For 9 crystals that contain nitrogen, the minimum direct gaps were calculated with HSE06, using the unnamed plane-wave code. The results are collected in the table that follows. The atomic positions and cell shapes come from a prior relaxation at the PBEsol level. Mean atomic masses follow from the chemical formulas and are therefore not computed quantities.

```
crystal,structure,minimum direct gap (eV),mean atomic mass (u)
Sc2GaIn2N5,R3m,2.63,46
GeSn2N4,Pm,1.76,52
ScIn3N4,R3m,1.35,56
ScIn3N4,Pm,1.73,56
Y2I2NCl,P-4m2,1.46,80
YSc4N5,I4/m,1.60,34
KH2N,I-4,3.06,14
NaH2N,I-4,3.49,10
Sc2Ga5InN8,P-42m,3.27,42
```

A higher mean atomic mass usually goes along with a smaller minimum direct gap, although the pattern is not strict. The trend fails for Sc2GaIn2N5 against YSc4N5: Sc2GaIn2N5 leads in mean atomic mass (46 u against 34 u), but its minimum direct gap is larger (2.63 eV against 1.60 eV). Of all the entries, NaH2N shows the largest minimum direct gap and ScIn3N4 (R3m) the smallest: 3.49 eV against 1.35 eV. Not every crystal in this list is known to be obtainable, and calculations of this sort cannot decide the question. A few exist only on paper.